# Maximum zone-centre phonon frequency without LO shift, bulk modulus and longitudinal speed of sound results for crystals of space group R-3m that contain nitrogen

Calculations with PET-MAD-S 1.6 in UPET were carried out for 9 crystals of space group R-3m that contain nitrogen. The table lists the resulting maximum zone-centre phonon frequency without LO shift, bulk modulus and longitudinal speed of sound.

\begin{tabular}{lrrr}
\hline
crystal & max. phonon at Γ, no LO shift (cm⁻¹) & bulk modulus (GPa) & longitudinal speed of sound (km/s) \\
\hline
Pb2IN & 326.74 & 52.30 & 2.985 \\
Li4BrN & 654.11 & 38.40 & 5.622 \\
ZrHf4N5 & 522.85 & 223.69 & 5.670 \\
Zr2HfTa2N5 & 542.81 & 240.64 & 5.809 \\
YGaN2 & 626.21 & 184.32 & 6.381 \\
Y4GaN5 & 583.47 & 157.83 & 6.676 \\
AlWN2 & 796.68 & 329.31 & 7.701 \\
Al2Ga5N7 & 749.43 & 254.21 & 8.473 \\
TiSiN2 & 779.89 & 257.99 & 10.385 \\
\hline
\end{tabular}

In most cases, the crystals with the higher longitudinal speed of sound also showed the higher bulk modulus. Against the tendency, Y4GaN5 shows a higher longitudinal speed of sound than ZrHf4N5 (6.676 km/s vs. 5.670 km/s), while its bulk modulus is lower (157.83 GPa vs. 223.69 GPa). Li4BrN and ZrHf4N5 had nearly the same longitudinal speed of sound (5.622 km/s and 5.670 km/s) but clearly different bulk modulus: 38.40 GPa against 223.69 GPa. The highest bulk modulus in the table belonged to AlWN2, at 329.31 GPa, and the lowest to Li4BrN, at 38.40 GPa.